Listed are 14 crystals of space group R-3m that contain indium with their formation energy and density of states near the Fermi level, as calculated with r2SCAN in VASP. The mean atomic mass is derived from the formula rather than computed.

| crystal | formation energy (eV/atom) | DOS within 0.2 eV of the Fermi level (states/eV per atom) | mean atomic mass (u) |
|---|---|---|---|
| GaInBi2 | 0.10 | 0.578 | 150.6 |
| Y4InAgHg2 | −0.55 | 0.730 | 122.4 |
| AgInTe2 | −0.26 | 0.467 | 119.5 |
| InAg | 0.02 | 0.353 | 111.3 |
| In2PTe | −0.27 | 0.203 | 97.1 |
| InAgSe2 | −0.47 | 0.215 | 95.2 |
| In2TeO | −0.51 | 0.287 | 93.3 |
| In2TeN | 0.20 | 0.326 | 92.8 |
| InCu | 0.17 | 0.347 | 89.2 |
| GaInSe2 | −0.47 | 0.201 | 85.6 |
| In2AsP | −0.12 | 0.498 | 83.9 |
| TiIn | −0.07 | 1.010 | 81.3 |
| In4C3 | 0.84 | 0.026 | 70.8 |
| InFe6Si | 0.00 | 0.576 | 59.7 |

TiIn has the highest density of states near the Fermi level in the table, 1.010 states/eV per atom. The lowest density of states near the Fermi level, 0.026 states/eV per atom, belongs to In4C3. No clear link between the density of states near the Fermi level and the mean atomic mass appears here.